## Calculated ionisation energy, minimum direct gap, electron affinity and surface energy for films with (11-20) faces

Here are calculated values for 13 films with (11-20) faces, covering ionisation energy, minimum direct gap, electron affinity and surface energy, obtained with r2SCAN using VASP 6.6.1.

| crystal | crystal structure | film | ionisation energy (eV) | minimum direct gap (eV) | electron affinity (eV) | surface energy (J/m²) |
|---|---|---|---|---|---|---|
| Rb2PtC2(11-20) | P-3m1 | 8.2 Å | 2.3 | 0.61 | 1.7 | 0.401 |
| SrZn2N2(11-20) | P-3m1 | 3.6 Å | 3.1 | 0.67 | 2.5 | 1.105 |
| Al2SbP(11-20) | R3m | 12.4 Å | 5.1 | 1.37 | 4.2 | 0.628 |
| PbS(11-20) | P6_3mc | 6.2 Å | 5.2 | 1.45 | 3.8 | 0.441 |
| Ga2AsP(11-20) | R3m | 11.8 Å | 5.3 | 1.75 | 4.1 | 0.791 |
| Al2In3As5(11-20) | R3m | 6.3 Å | 5.4 | 0.91 | 4.6 | 0.677 |
| Al2GaIn2As5(11-20) | R3m | 6.2 Å | 5.4 | 0.86 | 4.7 | 0.708 |
| AlBPN(11-20) | P3m1 | 6.3 Å | 5.4 | 2.26 | 3.2 | 1.408 |
| Ga2PN(11-20) | P3m1 | 7.0 Å | 5.5 | 1.39 | 4.1 | 0.428 |
| MgCd2Te2Se(11-20) | P3m1 | 8.9 Å | 5.8 | 2.20 | 3.6 | 0.295 |
| Cd4HgS5(11-20) | R3m | 8.3 Å | 6.1 | 1.79 | 4.3 | 0.401 |
| MgCdSeS(11-20) | P3m1 | 6.3 Å | 6.4 | 2.88 | 3.5 | 0.490 |
| LiTaO3(11-20) | R3c | 7.8 Å | 7.3 | 3.58 | 3.8 | 1.557 |

Crystals with a larger minimum direct gap tend to have a higher ionisation energy as well, though the trend is not strict. One pair that goes against the trend is PbS(11-20) and Al2In3As5(11-20). The minimum direct gap is 1.45 eV for PbS(11-20) and 0.91 eV for Al2In3As5(11-20), while the ionisation energy is 5.2 eV and 5.4 eV, so the ionisation energy of PbS(11-20) is lower despite its larger minimum direct gap. A further case that does not fit is Al2SbP(11-20) compared with Al2GaIn2As5(11-20): even with the larger minimum direct gap of the two, 1.37 eV against 0.86 eV, Al2SbP(11-20) shows a lower ionisation energy of 5.1 eV, while Al2GaIn2As5(11-20) sits at 5.4 eV. The ionisation energy is highest for LiTaO3(11-20), at 7.3 eV, and lowest for Rb2PtC2(11-20), at 2.3 eV.